This table covers 10 crystals that contain silver. For each, it gives the volume per atom, elastic constant C11, Poisson's ratio and maximum zone-centre phonon frequency without LO shift. We calculated them with PBEsol in VASP.

| crystal | structure | volume per atom (Å³) | C11 (GPa) | Poisson's ratio | max. phonon at Γ, no LO shift (cm⁻¹) |
|---|---|---|---|---|---|
| Cs2ScAgCl6 | P4/mmm | 28.3 | 63.57 | 0.26 | 350.68 |
| Co2Ag | I4/mmm | 12.6 | 263.62 | 0.32 | 265.30 |
| GaAgTe2 | I-42d | 29.8 | 65.69 | 0.34 | 199.82 |
| LiIn2AgTe4 | I-4 | 32.7 | 42.96 | 0.34 | 325.71 |
| Al2CuAgSe4 | I-4 | 22.7 | 87.78 | 0.35 | 361.25 |
| Cu3Ag | Cu3Au type | 12.7 | 186.51 | 0.35 | 232.59 |
| AgPd2Sn2 | P3m1 | 19.1 | 170.28 | 0.37 | 204.32 |
| Ag3Pt | Cu3Au type | 16.1 | 181.92 | 0.38 | 187.90 |
| AgWO3 | cubic perovskite | 11.8 | 467.67 | 0.39 | 640.42 |
| AgReO4 | I4_1/a | 13.5 | 67.04 | 0.40 | 912.68 |

Crystals with a higher elastic constant C11 mostly have a smaller volume per atom. AgPd2Sn2 and AgReO4 go against this trend. AgPd2Sn2 has the higher elastic constant C11 of the two, 170.28 GPa against 67.04 GPa. Yet its volume per atom is larger: 19.1 Å³ against 13.5 Å³. The elastic constant C11 is highest for AgWO3, at 467.67 GPa. It is lowest for LiIn2AgTe4, at 42.96 GPa.